The table below lists the Young's modulus and Debye temperature of 9 crystals of two elements, all calculated with EAM in LAMMPS.

```
crystal         Young's modulus (GPa)  elastic Debye temperature (K)
W4Mo3 (Fmmm)                    368.6                          403.7
Co5Pd (P-3m1)                   162.7                          372.3
Pt5Mo (P-62m)                   139.2                          217.4
Fe4Pd3 (R-3m)                   134.7                          320.2
NiAg3 (P4/mmm)                   97.6                          253.1
Ag2Pd7 (P-31m)                  119.2                          260.7
ReW3 (Immm)                     444.9                          391.2
CoCu5 (C2/m)                    139.9                          357.9
Fe7Pt (Im-3m)                   230.6                          425.3
```

In most rows, Young's modulus and Debye temperature move together: a higher Young's modulus usually comes with a higher Debye temperature. Pt5Mo and Ag2Pd7 do not fit the pattern. The Young's modulus of Pt5Mo, 139.2 GPa, is higher than that of Ag2Pd7, 119.2 GPa, but its Debye temperature is lower: 217.4 K versus 260.7 K.